Calculated lattice parameter a, Poisson's ratio, elastic constant C11 and Young's modulus of crystals with the cubic Laves structure

In the following table I have gathered the lattice parameter a, Poisson's ratio, elastic constant C11 and Young's modulus of 16 crystals with the cubic Laves structure, which were obtained from PBEsol calculations carried out in VASP 6.6.1.

```
crystal  a (Å)  Poisson's ratio  C11 (GPa)  Young's modulus (GPa)
ZrAl2     7.47            0.179     256.85                 231.18
CaAl2     7.95            0.197     118.05                 107.76
BaAl2     8.39            0.209      90.47                  81.51
ZrZn2     7.28            0.287     194.24                 150.20
NaAg2     7.85            0.292      86.02                  72.78
TiNi2     6.62            0.293     306.96                 251.14
ZrCd2     7.90            0.294     163.81                 125.20
V2W       6.92            0.324     394.64                 266.19
YNi2      7.07            0.324     185.85                 139.74
LaIr2     7.64            0.335     271.40                 194.64
TiMo2     7.34            0.354     280.54                 182.33
ZrMo2     7.54            0.365     271.12                 163.55
BaRh2     7.76            0.367     152.03                  91.27
ZrCr2     7.05            0.371     264.47                 150.20
ThCo2     7.12            0.382     202.96                 115.13
Au2Pb     7.95            0.398     129.68                  64.41
```

At 8.39 Å, the lattice parameter a of BaAl2 is the largest in the table, whereas TiNi2 has the smallest lattice parameter a, with 6.62 Å. There is a tendency in the table for a larger lattice parameter a to go together with a lower elastic constant C11, even if not every crystal fits it. Not all crystals fit this pattern, as the case of LaIr2 and YNi2 shows: the lattice parameter a of LaIr2 is larger (7.64 Å against 7.07 Å), while its elastic constant C11 is higher (271.40 GPa against 185.85 GPa). A mean lattice parameter a of 7.94 Å is found for the 3 crystals that contain aluminium, against 7.39 Å for all the others.